### Net spin moments per atom across a set of crystals of three elements

Using VASP with r2SCAN+rVV10, the net spin moments per atom were calculated for 8 crystals of three elements. The table below shows what came out. Before these calculations, the crystal structures had been relaxed with rev-vdW-DF2. The column with the mean atomic mass is different from the others, because it depends only on the formula and not on any calculation.

```
crystal  structure  mean atomic mass (u)  net moment per atom (μB)
MnBiO3        C2/m                  62.4                     0.000
ReMoTe4      P-6m2                 132.1                     0.164
MoSn2S6       C2/m                  58.4                     0.188
MnBiSe3       C2/m                 100.2                     0.000
MoSnCl4       P2/m                  59.4                     0.392
MnBiS3        C2/m                  72.0                     0.000
MnBiTe3       C2/m                 129.3                     0.000
CrPCl        P-6m2                  39.5                     1.003
```

The 4 crystals that contain bismuth have a mean net spin moment per atom of 0.000 μB, while the rest have a mean of 0.437 μB. There is a tendency in the table: where the mean atomic mass is higher, the net spin moment per atom is usually smaller. It is a tendency, not a strict law, so some crystals may not follow it. We can see an exception when we compare ReMoTe4 with MnBiO3. ReMoTe4 has the higher mean atomic mass (132.1 u against 62.4 u), and yet its net spin moment per atom of 0.164 μB is larger than the 0.000 μB of MnBiO3.